# Table of band gap and mean nearest-neighbour distance for films that contain scandium

Here are 15 films that contain scandium. For each I give the band gap and mean nearest-neighbour distance as I calculated them at the r2SCAN+D3(BJ)-ATM level with the unnamed plane-wave code.

\begin{tabular}{lrrrr}
\hline
crystal & crystal structure & film & band gap (eV) & mean nearest-neighbour distance (Å) \\
\hline
ScN(001) & rock salt & 15.8 Å & 0.31 & 2.21 \\
YSc2N3(001) & Cmcm & 9.3 Å & 0.61 & 2.20 \\
ScVO4(001) & I4\_1/a & 7.9 Å & 2.76 & 1.78 \\
ScInN2(11-20) & P3m1 & 7.1 Å & 1.61 & 2.06 \\
Sc3InN4(110) & P4/mmm & 4.6 Å & 1.46 & 2.15 \\
Sc6TeO12(10-11) & R-3 & 11.8 Å & 3.52 & 1.96 \\
YSc4InN6(110) & – & 9 Å, In at the surface & 0.87 & 2.23 \\
Sc5As4Se(110) & I4/m & 6.0 Å & 0.00 & 2.61 \\
Y2ScInN4(010) & C2/m & 6.7 Å & 1.17 & 2.14 \\
Sc2TaNbO8(010) & Cmmm & 6.9 Å & 3.51 & 1.96 \\
YSc4GaN6(110) & – & 9 Å, Ga at the surface & 0.78 & 2.16 \\
ScAlN2(110) & P4/mmm & 15.0 Å & 1.52 & 2.09 \\
Sc4InN5(110) & I4/mmm & 9.1 Å & 1.24 & 2.20 \\
LaScO3(001) & Pnma & 5.6 Å & 3.94 & 2.09 \\
YScInN3(010) & Imm2 & 7.1 Å & 1.59 & 2.28 \\
\hline
\end{tabular}

The mean nearest-neighbour distance ranges from 1.78 Å for ScVO4(001) up to 2.61 Å for Sc5As4Se(110). Where the band gap is larger, the mean nearest-neighbour distance is mostly smaller. An exception I noticed is YScInN3(010): its band gap of 1.59 eV is above the 0.78 eV of YSc4GaN6(110), but its mean nearest-neighbour distance, 2.28 Å, is larger than the 2.16 Å I get for YSc4GaN6(110).